### Calculated defect formation energy, maximum shift of a host atom and maximum gap near the Fermi level of point defects in crystals that contain boron

The table lists defect formation energy, maximum shift of a host atom and maximum gap near the Fermi level for 8 point defects in crystals that contain boron. All values were calculated with rev-vdW-DF2 in VASP 6.6.1.

\begin{tabular}{lrrrrr}
\hline
crystal & crystal structure & defect & defect formation energy (eV) & max. shift of a host atom (Å) & max. gap near the Fermi level (eV) \\
\hline
GaBS2 & P-6m2 & Ga-on-B antisite, cell of 32 atoms & -0.3 & 0.299 & 1.2 \\
AlB2N3 & Cm & Al-on-B antisite, cell of 36 atoms & 1.1 & 0.343 & 3.1 \\
AlBN2 & Cm & B-on-Al antisite, cell of 32 atoms & 1.2 & 0.230 & 2.8 \\
BPS4 & I222 & P-on-S antisite, +2.4\% biaxial strain in the (001) plane, cell of 36 atoms & 1.8 & 0.077 & 0.9 \\
AlB3N4 & Pm & N vacancy (site 3 of 4), cell of 31 atoms & 4.6 & 0.690 & 1.1 \\
BN & P-6m2 & N interstitial, cell of 37 atoms & 5.1 & 0.758 & 3.8 \\
Al2GaBN4 & Pm & N vacancy (next to 4 Al), cell of 31 atoms & 5.5 & 0.100 & 2.2 \\
BP & P-6m2 & P vacancy (site 1 of 2), cell of 35 atoms & 6.6 & 0.053 & 0.2 \\
\hline
\end{tabular}

The largest maximum gap near the Fermi level in the table belongs to the N interstitial in BN, at 3.8 eV, and the smallest to the P vacancy in BP, at 0.2 eV. On the whole, maximum gap near the Fermi level follows maximum shift of a host atom: where the maximum shift of a host atom is larger, the maximum gap near the Fermi level tends to be larger. The N vacancy in AlB3N4 and the B-on-Al antisite in AlBN2 go against this: the N vacancy in AlB3N4 has the larger maximum shift of a host atom of the two (0.690 Å against 0.230 Å), yet its maximum gap near the Fermi level is smaller, 1.1 eV against 2.8 eV. Split by whether they contain nitrogen, the crystals differ in mean maximum gap near the Fermi level: 2.6 eV for those 5, 0.8 eV for the others.

All defects are neutral. Their energies refer to atoms exchanged with the pure elements.